**Calculated Poisson's ratio, mean nearest-neighbour distance and elastic constant C12 of crystals of three elements**

The entries of the following table give the Poisson's ratio, mean nearest-neighbour distance and elastic constant C12 of 11 crystals of three elements, as computed with MACE-MPA-0 in MACE.

```json
[
  {"crystal": "Ni2AgSn (Heusler)", "Poisson's ratio": 0.3898, "mean nearest-neighbour distance (Å)": 2.6750, "C12 (GPa)": 126},
  {"crystal": "Al2Fe3Mo3 (R-3m)", "Poisson's ratio": 0.3844, "mean nearest-neighbour distance (Å)": 2.5239, "C12 (GPa)": 145},
  {"crystal": "ZrGeO3 (cubic perovskite)", "Poisson's ratio": 0.3827, "mean nearest-neighbour distance (Å)": 2.2497, "C12 (GPa)": 95},
  {"crystal": "Ta4CBr (P4mm)", "Poisson's ratio": 0.3256, "mean nearest-neighbour distance (Å)": 2.4726, "C12 (GPa)": 80},
  {"crystal": "MgSnN2 (I-42d)", "Poisson's ratio": 0.3211, "mean nearest-neighbour distance (Å)": 2.0999, "C12 (GPa)": 117},
  {"crystal": "Ta2Hg2O7 (Fd-3m)", "Poisson's ratio": 0.3059, "mean nearest-neighbour distance (Å)": 2.0757, "C12 (GPa)": 112},
  {"crystal": "CsCdBr3 (cubic perovskite)", "Poisson's ratio": 0.2821, "mean nearest-neighbour distance (Å)": 3.0562, "C12 (GPa)": 14},
  {"crystal": "Zr3Si3N8 (R3)", "Poisson's ratio": 0.2817, "mean nearest-neighbour distance (Å)": 1.8147, "C12 (GPa)": 80},
  {"crystal": "Sc5Ga2N7 (R-3m)", "Poisson's ratio": 0.2509, "mean nearest-neighbour distance (Å)": 2.2082, "C12 (GPa)": 124},
  {"crystal": "Ga3AlN4 (P3m1)", "Poisson's ratio": 0.2370, "mean nearest-neighbour distance (Å)": 1.9404, "C12 (GPa)": 108},
  {"crystal": "SrAlSn (P6_3/mmc)", "Poisson's ratio": 0.2317, "mean nearest-neighbour distance (Å)": 2.9469, "C12 (GPa)": 34}
]
```

The mean nearest-neighbour distance ranges from 1.8147 Å for Zr3Si3N8 to 3.0562 Å for CsCdBr3. The mean nearest-neighbour distance and the Poisson's ratio do not appear to be related in any consistent way for these crystals.